Computed maximum atomic spin moment and work function of films that contain germanium

This table lists the maximum atomic spin moment and work function of 9 films that contain germanium, as calculated with LDA in CP2K. Relaxation of the structures had been done with PBE in advance.

| crystal | crystal structure | film | max. spin moment of an atom (μB) | work function (eV) |
|---|---|---|---|---|
| Co3Ge2(11-20) | P-6m2 | 3.9 Å | 1.37 | 4.689 |
| Fe2SiGe(100) | P2_1 | 4.6 Å | 2.22 | 4.638 |
| MnNiGe(11-20) | P6_3/mmc | 4.1 Å | 3.62 | 4.598 |
| Fe3Ge(111) | Cu3Au type | 8.4 Å | 2.50 | 4.549 |
| CrGeTe2(10-10) | P-3m1 | 7.2 Å | 4.07 | 4.543 |
| MnNi2Ge(110) | Heusler | 6.2 Å | 4.17 | 4.508 |
| FeGe(10-10) | P6/mmm | 5.7 Å | 2.39 | 4.258 |
| Mn2FeGe(100) | Ama2 | 4.2 Å | 3.55 | 4.166 |
| TiVGe4(110) | F222 | 8.6 Å | 1.80 | 4.113 |

No clear relation between work function and maximum atomic spin moment can be seen in this table. Close in work function (4.549 eV and 4.543 eV), Fe3Ge(111) and CrGeTe2(10-10) are clearly apart in maximum atomic spin moment (2.50 μB and 4.07 μB). Of all entries, Co3Ge2(11-20) has the largest work function, at 4.689 eV, and TiVGe4(110) the smallest, at 4.113 eV.